This table records the formation energy and bulk modulus calculated for 19 crystals that contain carbon. MACE was used with MACE-MPA-0 throughout.

```
crystal      structure  formation energy (eV/atom)  bulk modulus (GPa)
Hf5CN4            I4/m                       -1.71              292.43
HfVCN              R3m                       -1.05              244.87
V4CN3             Pmmm                       -0.91              304.32
Hf2Ta3NbC6          Cm                       -0.79              332.75
Ta4NbVC2N4        P3m1                       -0.75              320.27
Ta2VC3            Immm                       -0.57              330.23
ThB2C             R-3m                       -0.57              193.98
HfVSiC             R3m                       -0.50              134.25
TiNbWC3           P3m1                       -0.48              323.92
ScCoBC            P4mm                       -0.37              172.69
Nb5SiC6           P31m                       -0.21              227.86
Nb3Ga2Fe3C2      P-4m2                       -0.14              191.55
NbVSiC          P4/mmm                       -0.05              176.87
Ge2B12C             Cm                        0.14              130.22
Si2GeSnC2         Imm2                        0.18               85.72
Ge7C              Amm2                        0.28               70.98
Si5Ge2PbC4          R3                        0.32               96.67
Ge3Pb2C           P3m1                        0.55               40.39
Si6C5             C2/m                        0.61              140.95
```

The formation energy ranged from -1.71 eV/atom for Hf5CN4 to 0.61 eV/atom for Si6C5. In most cases, a higher formation energy went with a lower bulk modulus. Ta2VC3 and HfVCN went against this. With a formation energy of -0.57 eV/atom, Ta2VC3 exceeded HfVCN, at -1.05 eV/atom, yet the bulk modulus of Ta2VC3 was 330.23 GPa and thus higher than the 244.87 GPa of HfVCN. Not all of the crystals here are known to be makeable. Calculations of this kind did not decide this, and some exist only on paper.